The table below lists change in volume per atom and distance to the site's neighbours for 13 point defects in crystals that contain lithium, calculated with SevenNet-0+D3(BJ) in SevenNet 0.13.0.

```
crystal     crystal structure                                                                defect  change in volume (%)  mean distance to neighbours (Å)
NaLiNbSbO6                 R3                                            Ti-doped, cell of 40 atoms                -0.254                           1.9903
Li2TaNbO6                  R3                                            Ti-doped, cell of 40 atoms                -0.811                           1.9940
Li2MnO3                  C2/m                                             N-doped, cell of 36 atoms                 0.530                           2.0404
LiTaO3                    R3c                                                              12.5% Hf                 0.629                           2.0717
LiNbO3                    R3c                                            Zr-doped, cell of 40 atoms                 0.707                           2.1099
LiAlO2                   R-3m                        25% Cd, +1% biaxial strain in the (0001) plane                 3.805                           2.1301
LiScBi2O7                  C2                                                               4.76% N                 0.181                           2.1683
NaLiNb2O6                  R3                                             H-doped, cell of 40 atoms                -0.280                           2.2001
Li3PS4                   Fmm2  Ge-doped, −0.75% biaxial strain in the (110) plane, cell of 32 atoms                 1.498                           2.2260
LiNbO2               P6_3/mmc                                             P-doped, cell of 32 atoms                 1.372                           2.2794
LiNbCl6                   R-3                                             W-doped, cell of 32 atoms                -1.343                           2.3279
LiZnSb           half-Heusler                                            Si-doped, cell of 24 atoms                -2.477                           2.5458
NaLiTaNbO6                 R3                                             K-doped, cell of 40 atoms                 2.250                           2.5939
```

In this set, change in volume per atom does not follow distance to the site's neighbours in any clear way. For the 10 entries that contain oxygen, the average distance to the site's neighbours comes to 2.1578 Å, and for the remainder to 2.3666 Å. With distance to the site's neighbours at 2.1099 Å and 2.1301 Å, Zr-doped LiNbO3 and LiAlO2 with 25% Cd are almost equal there, yet their change in volume per atom differs: 0.707 % against 3.805 %.